Calculated maximum gap near the Fermi level, change in volume per atom, distance to the site's neighbours and substitution energy of point defects in crystals that contain phosphorus

Below are maximum gap near the Fermi level, change in volume per atom, distance to the site's neighbours and substitution energy of 14 point defects in crystals that contain phosphorus, calculated with PBEsol using the unnamed code.

```
crystal    crystal structure                      defect  max. gap near the Fermi level (eV)  change in volume (%)  mean distance to neighbours (Å)  substitution energy (eV)
AlPO4                    I-4  Si-doped, cell of 30 atoms                               5.543                 -1.30                            1.637                      4.42
ZnSiP2                 I-42d  Sb-doped, cell of 40 atoms                               0.594                  1.96                            2.666                      3.30
Ga5As3P2                 R3m   C-doped, cell of 40 atoms                               0.724                 -2.43                            2.051                      2.84
AlIn3P4                P-43m  Ge-doped, cell of 32 atoms                               0.827                  0.83                            2.439                      1.90
GaP              zinc blende  Bi-doped, cell of 32 atoms                               1.059                  2.85                            2.616                      1.64
CdSiP2                 I-42d  Te-doped, cell of 32 atoms                               1.065                  2.01                            2.716                      1.40
AlIn5AsP5               P3m1  Cd-doped, cell of 48 atoms                               0.573                  0.63                            2.559                      1.36
GaAlP2                   R3m  In-doped, cell of 28 atoms                               0.611                  1.43                            2.544                      0.51
Ga5As4P                   Cm  In-doped, cell of 30 atoms                               0.569                  1.51                            2.589                      0.41
Al2In5P7                 R3m  Ga-doped, cell of 42 atoms                               0.984                 -0.01                            2.425                      0.40
YAlAsP                  Pmm2  Te-doped, cell of 32 atoms                               0.457                  1.55                            2.866                      0.14
Cs4CdAsP                 R3m  Zn-doped, cell of 28 atoms                               0.677                 -1.26                            2.255                     -0.22
BaLiP                  P-62m  Se-doped, cell of 27 atoms                               0.632                  0.23                            3.084                     -0.56
InP                 wurtzite  Al-doped, cell of 48 atoms                               0.729                 -0.91                            2.394                     -0.67
```

On the whole, distance to the site's neighbours follows change in volume per atom: where the change in volume per atom is larger, the distance to the site's neighbours tends to be larger. Bi-doped GaP and Se-doped BaLiP go against this: Bi-doped GaP has the larger change in volume per atom of the two (2.85 % against 0.23 %), yet its distance to the site's neighbours is smaller, 2.616 Å against 3.084 Å. The change in volume per atom is largest for Bi-doped GaP and smallest for C-doped Ga5As3P2, at 2.85 % and -2.43 % respectively. Defect energies here are for neutral defects, with atoms exchanged with the pure elements.